### Screening of crystals of space group R3m: band gaps

The table below lists the band gaps of 9 crystals of space group R3m, calculated with vdW-DF in SIESTA. The geometries were taken from an earlier relaxation with PBE+D3(BJ). The mean atomic mass is determined by the formula of each crystal and is therefore independent of the calculations.

| crystal | mean atomic mass (u) | band gap (eV) |
|---|---|---|
| SnPbAs2 | 118.9 | 0.19 |
| WTeS | 114.5 | 0.58 |
| GePbAs2 | 107.4 | 0.00 |
| NaBiAsBr | 96.7 | 0.96 |
| ReWS4 | 83.0 | 0.00 |
| NbBiC2 | 81.5 | 0.30 |
| WMoS4 | 68.0 | 0.85 |
| NbSeS | 68.0 | 0.00 |
| ScCuAsCl | 54.7 | 0.00 |

No clear relation between band gap and mean atomic mass is apparent in this table.